This memo covers 6 elemental crystals. Their shear modulus, elastic constant C11, maximum zone-centre phonon frequency without LO shift and transverse speed of sound come from Tersoff calculations run in LAMMPS and are given in the table that follows.

| crystal | structure | shear modulus (GPa) | C11 (GPa) | max. phonon at Γ, no LO shift (cm⁻¹) | transverse speed of sound (km/s) |
|---|---|---|---|---|---|
| Ge | P6_3/mmc | 58.1 | 157 | 330 | 3.301 |
| Si | R-3 | 40.1 | 156 | 517 | 3.954 |
| Si | I4/mmm | 39.1 | 141 | 583 | 4.223 |
| Ge | diamond | 57.9 | 138 | 330 | 3.296 |
| Ge | I4/mmm | 42.1 | 128 | 364 | 2.905 |
| Ge | P4_32_12 | 22.0 | 88 | 292 | 1.995 |

In most rows, a higher transverse speed of sound is paired with a higher maximum zone-centre phonon frequency without LO shift. Treat this as a tendency, not a rule. When Ge (P6_3/mmc) and Ge (I4/mmm) are compared, the tendency is reversed: Ge (P6_3/mmc) has the higher transverse speed of sound, 3.301 km/s against 2.905 km/s, yet its maximum zone-centre phonon frequency without LO shift is lower, 330 cm⁻¹ against 364 cm⁻¹.